This table brings together 11 crystals of two elements and their elastic constant C44 and volume per atom. The numbers come from vdW-DF-C09 calculations run in SIESTA 5.4.2.

| crystal | structure | C44 (GPa) | volume per atom (Å³) |
|---|---|---|---|
| MgCl2 | CdI2 type | 8.9 | 21.91 |
| MnCl2 | R-3m | 9.0 | 21.60 |
| AgSn | CsCl type | 17.8 | 21.62 |
| NbTe2 | P6_3/mmc | 18.1 | 26.60 |
| AgPb | CsCl type | 21.3 | 23.12 |
| LiLa | CsCl type | 28.0 | 27.65 |
| CuO | rock salt | 49.8 | 9.17 |
| Li3Sb | Fm-3m | 53.9 | 17.56 |
| Li3As | Fm-3m | 62.1 | 14.47 |
| TiO2 | Pa-3 | 100.3 | 9.52 |
| SiO2 | I4_1/amd | 151.0 | 8.76 |

The elastic constant C44 ranges from 8.9 GPa for MgCl2 up to 151.0 GPa for SiO2. As a rule of thumb, the volume per atom tends to be smaller where the elastic constant C44 is higher. There are exceptions. Not all crystals follow this pattern. The elastic constant C44 is higher for LiLa (28.0 GPa) than for MnCl2 (9.0 GPa), whereas the volume per atom of LiLa (27.65 Å³) is larger than that of MnCl2 (21.60 Å³). The mean elastic constant C44 is 100.4 GPa among the 3 crystals that contain oxygen, compared with 27.4 GPa among the rest.